## Calculated ionisation energy, electron affinity and minimum direct gap of films with (001) faces

We calculated the ionisation energy, electron affinity and minimum direct gap of 8 films with (001) faces with r2SCAN, using VASP. The results are collected in the table. We took the crystal structures from an earlier relaxation with PBE.

| crystal | crystal structure | film | ionisation energy (eV) | electron affinity (eV) | minimum direct gap (eV) |
|---|---|---|---|---|---|
| PbTe(001) | rock salt | 19.7 Å | 4.8 | 3.501 | 1.347 |
| GeO2(001) | – | 11 Å, O at the surface | 8.5 | 5.938 | 2.560 |
| Si(001) | C2/m | 11.1 Å, H-capped | 5.2 | 3.830 | 1.567 |
| LuN(001) | rock salt | 11.8 Å | 3.5 | 2.853 | 0.627 |
| GeSnO4(001) | P2/c | 5.1 Å | 9.0 | 5.772 | 3.275 |
| PbS(001) | rock salt | 18.0 Å | 4.6 | 3.198 | 1.448 |
| AgCl(001) | rock salt | 8.4 Å | 5.8 | 4.129 | 2.984 |
| SnO2(001) | rutile | 4.9 Å | 6.5 | 5.749 | 1.049 |

If one sorts the crystals by ionisation energy, the electron affinity mostly increases along with it: a higher ionisation energy tends to come with a larger electron affinity. One exception is GeSnO4(001). Its ionisation energy is higher than that of GeO2(001) (9.0 eV against 8.5 eV), and still its electron affinity, at 5.772 eV, is smaller than that of GeO2(001), at 5.938 eV. If we separate the 3 crystals that contain oxygen from the rest, their mean electron affinity is 5.820 eV, against 3.502 eV for the rest.